This page collects the calculated effective electron mass and minimum direct gap of 12 single layers, obtained with r2SCAN+rVV10 in the unnamed plane-wave code.

```
crystal    electron mass (mₑ)  minimum direct gap (eV)
PbBi2Te4                 0.11                      1.5
SnBiSbTe4                0.13                      0.9
Tl2O                     0.13                      1.2
GaIn3Se3S                0.20                      2.2
WS2                      0.30                      2.0
ZnPbO2                   0.45                      3.7
ZnPb2O3                  0.50                      2.4
ZnSn2O3                  0.57                      2.5
MoO3                     0.66                      3.1
MgGeSn2O4                1.49                      2.7
MgTiO3                   1.95                      4.0
MgMn2O8                  5.17                      2.1
```

In most cases, a crystal with a larger effective electron mass also has a larger minimum direct gap. Not all crystals follow this. MgMn2O8 has a larger effective electron mass than ZnPbO2 (5.17 mₑ against 0.45 mₑ) but a smaller minimum direct gap (2.1 eV against 3.7 eV).